Crystals that contain tin: bulk modulus and mean nearest-neighbour distance

The bulk modulus and mean nearest-neighbour distance given here for 11 crystals that contain tin are computed values. They come from r2SCAN calculations carried out with the unnamed code.

```
crystal	structure	bulk modulus (GPa)	mean nearest-neighbour distance (Å)
TiSnP2N6	Imm2	177.98	1.71
Ag7AuSn	Imm2	100.87	2.90
Sn3N4	P31c	126.24	2.03
Si9Ge2Sn	P31m	86.21	2.39
ZnCu2SnSe2S2	Fmm2	70.33	2.35
Hf3Sn3N8	P-6	127.95	2.03
Sn9Pb3O16	C222	55.34	2.13
MgIn2Sn	Cmmm	46.25	3.18
CoSn	P6/mmm	143.67	2.59
TiSnO4	I-4m2	186.87	1.99
SnPb3O	Pm-3m	59.05	2.73
```

Crystals with a higher bulk modulus tend to have a smaller mean nearest-neighbour distance. The trend is not strict. Compare Ag7AuSn with Sn9Pb3O16. The bulk modulus is 100.87 GPa for Ag7AuSn and 55.34 GPa for Sn9Pb3O16. The mean nearest-neighbour distance, however, is 2.90 Å for Ag7AuSn and 2.13 Å for Sn9Pb3O16, so that of Ag7AuSn is larger. The tendency also fails for CoSn compared with Sn3N4. The bulk modulus is 143.67 GPa for CoSn and 126.24 GPa for Sn3N4, so CoSn has the higher bulk modulus. The mean nearest-neighbour distance is 2.59 Å for CoSn and 2.03 Å for Sn3N4, so that of CoSn is larger. Of all crystals listed, MgIn2Sn has the largest mean nearest-neighbour distance (3.18 Å). TiSnP2N6 has the smallest mean nearest-neighbour distance (1.71 Å).